The table lists surface energy and minimum direct gap for 15 films with (110) faces. All values are calculated with PBEsol in VASP 6.6.1.

| crystal | crystal structure | film | surface energy (J/m²) | minimum direct gap (eV) |
|---|---|---|---|---|
| HgSe(110) | zinc blende | 8.7 Å | 0.2 | 0.5 |
| AlN(110) | zinc blende | 13.9 Å | 2.4 | 2.7 |
| CsKS(110) | half-Heusler | 10.9 Å | 0.2 | 1.9 |
| MgSiAs2(110) | I-42d | 6.3 Å | 0.7 | 0.4 |
| Rb4HCl3(110) | P4/mmm | 6.5 Å | 0.1 | 3.1 |
| ZnS(110) | zinc blende | 17.0 Å | 0.5 | 2.3 |
| Pb4TeSe2S(110) | P4mm | 9.2 Å | 0.3 | 0.5 |
| NaLiCl2(110) | P4/mmm | 8.1 Å | 0.1 | 5.3 |
| MgS(110) | rock salt | 3.7 Å | 0.8 | 2.1 |
| GaAlN2(110) | P4/mmm | 18.6 Å | 1.2 | 1.4 |
| GaN(110) | zinc blende | 4.8 Å | 2.0 | 1.8 |
| LuNbO4(110) | I4_1/amd | 5.0 Å | 0.8 | 3.7 |
| K3Sb(110) | Fm-3m | 5.9 Å | 0.2 | 0.2 |
| Cd3TeSe2(110) | Cmc2_1 | 4.3 Å | 0.2 | 2.2 |
| Sn4PbSe5(110) | I4/mmm | 9.0 Å | 0.2 | 0.2 |

In this table, minimum direct gap does not follow surface energy in any clear way. 3 crystals contain nitrogen. Their mean surface energy is 1.9 J/m², that of the others 0.4 J/m².